**Computed defect formation energy, density of states near the Fermi level and maximum atomic spin moment for point defects in crystals that contain nickel**

We calculated the defect formation energy, density of states near the Fermi level and maximum atomic spin moment of 9 point defects in crystals that contain nickel with PBEsol, using Quantum ESPRESSO, and list them in the following table.

| crystal | crystal structure | defect | defect formation energy (eV) | DOS within 0.4 eV of the Fermi level (states/eV per atom) | max. spin moment of an atom (μB) |
|---|---|---|---|---|---|
| MnCoNi6 | P4/mmm | Mn-on-Ni antisite (next to 4 Mn and 8 Ni), cell of 32 atoms | 0.7 | 1.220 | 3.0 |
| Fe2CoNi | P4/mmm | Ni-on-Co antisite, cell of 32 atoms | 0.3 | 1.083 | 2.7 |
| FeNi | R-3m | Ni vacancy, cell of 31 atoms | 2.1 | 1.051 | 2.6 |
| Cr2NiO4 | spinel | O interstitial, cell of 29 atoms | 0.5 | 0.500 | 2.1 |
| CoNi3 | Cmmm | Ni vacancy (next to 2 Co and 10 Ni), cell of 31 atoms | 1.7 | 1.293 | 1.8 |
| Al4CoNiRu2 | R-3m | Ni-on-Al antisite (14-fold site), cell of 32 atoms | 2.1 | 0.396 | 0.6 |
| Al3CoNiIr | P4mm | Ni vacancy, cell of 23 atoms | 1.2 | 0.392 | 0.4 |
| NiMoSi | half-Heusler | Si vacancy, cell of 23 atoms | 2.7 | 1.204 | 0.2 |
| AlNi3 | Cu3Au type | C interstitial, cell of 33 atoms | -0.4 | 0.874 | 0.0 |

Within these crystals, the maximum atomic spin moment gives little guide to the defect formation energy. The Si vacancy in NiMoSi has the highest defect formation energy (2.7 eV) and the C interstitial in AlNi3 the lowest defect formation energy (-0.4 eV).